The mean nearest-neighbour distance, minimum optical phonon frequency and density of 10 crystals that contain silicon are listed below. They were computed with the unnamed plane-wave code, using PBE. The mean atomic mass in the table was not calculated. It is taken from the formula.

| crystal | structure | mean nearest-neighbour distance (Å) | mean atomic mass (u) | min. optical phonon at Γ (cm⁻¹) | density (g/cm³) |
|---|---|---|---|---|---|
| TaW3Si8 | I4/mmm | 2.6382 | 79.76 | 138 | 9.515 |
| Ni2SiGe | Pmc2_1 | 2.3165 | 54.53 | 119 | 6.979 |
| ScIrSi3 | I4mm | 2.4555 | 64.29 | 91 | 6.481 |
| HfSiGe2O8 | Pmmm | 1.8943 | 39.99 | 71 | 6.486 |
| Lu2Fe3Si5 | Ibam | 2.4099 | 65.79 | 69 | 7.604 |
| Co2NiRuSi8 | P2/m | 2.3270 | 41.86 | 64 | 5.147 |
| SiGe2 | P-3m1 | 2.4271 | 57.78 | 64 | 4.255 |
| BaSr2MgSi2O8 | P-3m1 | 1.8652 | 37.22 | 49 | 4.579 |
| Si3Ge13 | P3m1 | 2.4508 | 64.28 | 34 | 4.623 |
| Y5Si3B | P6_3/mcm | 2.8245 | 59.96 | -34 | 4.455 |

Of all crystals in the table, TaW3Si8 has the highest minimum optical phonon frequency, at 138 cm⁻¹. The lowest minimum optical phonon frequency belongs to Y5Si3B, at -34 cm⁻¹. Crystals with a higher minimum optical phonon frequency mostly have a higher density as well. There are exceptions. The tendency fails for SiGe2 and Si3Ge13. Of the two, SiGe2 has the higher minimum optical phonon frequency, with 64 cm⁻¹ against 34 cm⁻¹. But the density of SiGe2 is lower: 4.255 g/cm³ against 4.623 g/cm³.

The table gives imaginary frequencies as negative values. Where one appears, the structure is not stable in the form shown.